### Table of computed distance to the site's neighbours, change in volume per atom and maximum atomic spin moment for point defects in crystals that contain silicon

The table below lists the distance to the site's neighbours, change in volume per atom and maximum atomic spin moment of 8 point defects in crystals that contain silicon. All values were calculated with PBE in VASP.

\begin{tabular}{lrrrrr}
\hline
crystal & crystal structure & defect & mean distance to neighbours (Å) & change in volume (\%) & max. spin moment of an atom (μB) \\
\hline
SiO2 & P4\_12\_12 & 25\% Ga & 1.840 & 5.905 & 0.151 \\
Si3N4 & P31c & Se-doped, cell of 28 atoms & 2.286 & 5.255 & 0.181 \\
Mg2SiGeO6 & R3 & Sb-doped, cell of 40 atoms & 2.116 & 2.698 & 0.246 \\
VNiSi & half-Heusler & Nb-doped, cell of 24 atoms & 2.401 & 1.615 & 1.134 \\
BaSiN2 & Cmce & C-doped, cell of 32 atoms & 1.837 & 0.869 & 0.299 \\
CaMnSi & P4/nmm & Ge-doped, cell of 24 atoms & 2.484 & 0.337 & 2.161 \\
NiMoSi & half-Heusler & Fe-doped, cell of 24 atoms & 2.394 & -0.964 & 0.672 \\
OsSi & P2\_13 & 6.25\% Co & 2.362 & -1.190 & 0.765 \\
\hline
\end{tabular}

Among the crystals in the table, SiO2 with 25% Ga has the largest change in volume per atom, at 5.905 %, and OsSi with 6.25% Co has the smallest change in volume per atom, at −1.190 %. In general, the change in volume per atom tends to be smaller where the maximum atomic spin moment is larger. Nb-doped VNiSi and Fe-doped NiMoSi do not follow the tendency. The maximum atomic spin moment is 1.134 μB for Nb-doped VNiSi and 0.672 μB for Fe-doped NiMoSi, so larger for Nb-doped VNiSi, while the change in volume per atom of Nb-doped VNiSi (1.615 %) is larger than that of Fe-doped NiMoSi (−0.964 %).